Here we compare 12 point defects in crystals that contain iron. For each one the table gives the maximum atomic spin moment and density of states near the Fermi level. The values come from PBEsol calculations in GPAW 26.7.0.

<table>
<tr><th>crystal</th><th>crystal structure</th><th>defect</th><th>max. spin moment of an atom (μB)</th><th>DOS within 0.4 eV of the Fermi level (states/eV per atom)</th></tr>
<tr><td>Fe2CoNiB4</td><td>Pm</td><td>25% Cu</td><td>0.00</td><td>0.452</td></tr>
<tr><td>FeNiB2</td><td>Amm2</td><td>Ag-doped, cell of 24 atoms</td><td>1.13</td><td>0.453</td></tr>
<tr><td>FeCoB2</td><td>Amm2</td><td>Mn-doped, cell of 24 atoms</td><td>1.33</td><td>0.729</td></tr>
<tr><td>Fe2CuO4</td><td>spinel</td><td>Au-doped, cell of 28 atoms</td><td>1.34</td><td>0.793</td></tr>
<tr><td>Al2FeB6</td><td>C2/m</td><td>B vacancy (site 2 of 3), cell of 26 atoms</td><td>1.88</td><td>0.305</td></tr>
<tr><td>Fe3N</td><td>P6_322</td><td>C interstitial, cell of 25 atoms</td><td>2.01</td><td>0.951</td></tr>
<tr><td>Fe2P</td><td>P-62m</td><td>16.7% Ni</td><td>2.03</td><td>0.807</td></tr>
<tr><td>Fe</td><td>bcc</td><td>Nb-doped, cell of 32 atoms</td><td>2.31</td><td>0.878</td></tr>
<tr><td>Fe3Pt</td><td>Cu3Au type</td><td>25% Pb</td><td>2.47</td><td>1.138</td></tr>
<tr><td>FeNi</td><td>P4/mmm</td><td>6.25% Cu</td><td>2.52</td><td>0.801</td></tr>
<tr><td>Fe2Co3Ni3</td><td>P-4m2</td><td>16.7% Al</td><td>2.68</td><td>0.917</td></tr>
<tr><td>Fe3Ni5Pt4</td><td>Cmmm</td><td>Pt vacancy, cell of 23 atoms</td><td>3.04</td><td>0.908</td></tr>
</table>

At the top of the density of states near the Fermi level scale stands Fe3Pt with 25% Pb, with 1.138 states/eV per atom. At the bottom stands the B vacancy in Al2FeB6, with 0.305 states/eV per atom. As a rule, a higher density of states near the Fermi level comes with a larger maximum atomic spin moment. The rule is a tendency, not a law.

An exception is the C interstitial in Fe3N against FeNi with 6.25% Cu. Its density of states near the Fermi level is higher (0.951 states/eV per atom against 0.801 states/eV per atom), yet its maximum atomic spin moment is smaller (2.01 μB against 2.52 μB). Group the crystals. Those that contain boron (4 of them) average 0.485 states/eV per atom in density of states near the Fermi level. The remaining ones average 0.899 states/eV per atom.